This data set lists the basal-plane product of resistivity and mean free path, Fermi velocity and Drude plasma energy of 9 crystals of two elements. All values were calculated with LDA (VWN) in FLEUR. Before these calculations, all geometries had been optimised using PBEsol.

| crystal | basal-plane product of resistivity and mean free path (×10⁻¹⁶ Ω m²) | mean Fermi velocity (×10⁵ m/s) | Drude plasma energy (eV) |
|---|---|---|---|
| CuIr (WC type) | 5.9 | 3.0 | 6.062 |
| NiCu (P4/mmm) | 5.9 | 3.0 | 5.893 |
| MoC (WC type) | 15.0 | 5.7 | 4.306 |
| CuIr (P4/mmm) | 4.0 | 3.5 | 7.538 |
| CuPt (WC type) | 6.8 | 7.3 | 6.956 |
| WC (WC type) | 22.7 | 5.3 | 3.383 |
| MoP (WC type) | 12.3 | 6.3 | 5.575 |
| MoSb (WC type) | 14.7 | 5.2 | 4.430 |
| TiH2 (I4/mmm) | 15.6 | 2.5 | 3.166 |

- The values of Drude plasma energy span from 3.166 eV (TiH2) up to 7.538 eV (CuIr (P4/mmm)).
- As a rule, though not without exception, a larger basal-plane product of resistivity and mean free path is accompanied by a lower Drude plasma energy in this set.
- One counter-example is CuPt, whose basal-plane product of resistivity and mean free path of 6.8 ×10⁻¹⁶ Ω m² is larger than the 5.9 ×10⁻¹⁶ Ω m² of NiCu. Even so, its Drude plasma energy is higher, at 6.956 eV compared with 5.893 eV.
- The mean Drude plasma energy is 6.612 eV for the 4 crystals that contain copper and 4.172 eV for those that do not.